The table below gives the calculated work function and density of states near the Fermi level of 7 films with (100) faces, obtained with PBEsol in Quantum ESPRESSO 7.5.

| crystal | crystal structure | film | work function (eV) | DOS within 0.2 eV of the Fermi level (states/eV per atom) |
|---|---|---|---|---|
| HfNi2Si2(100) | I4/mmm | 3.7 Å | 4.5 | 0.6 |
| ZrHfC2(100) | P4/nmm | 8.2 Å | 3.7 | 0.4 |
| Nb3Pt2W3Si6Ge4(100) | – | 12 Å, Pt at the surface | 4.9 | 0.5 |
| InSn(100) | C2/m | 10.8 Å | 4.0 | 0.5 |
| SrAu2As2(100) | P4/nmm | 9.0 Å | 4.3 | 0.4 |
| WMoN2(100) | Imm2 | 7.1 Å | 4.5 | 0.6 |
| RhRu5(100) | C2/m | 6.5 Å | 5.3 | 1.0 |

RhRu5(100) has the largest work function in the table (5.3 eV), and ZrHfC2(100) the smallest work function (3.7 eV). The density of states near the Fermi level generally follows the work function: where one is larger, the other is usually higher. The tendency does not hold for Nb3Pt2W3Si6Ge4(100) against HfNi2Si2(100): the work function is larger for Nb3Pt2W3Si6Ge4(100) (4.9 eV against 4.5 eV), whereas its density of states near the Fermi level is lower (0.5 states/eV per atom against 0.6 states/eV per atom).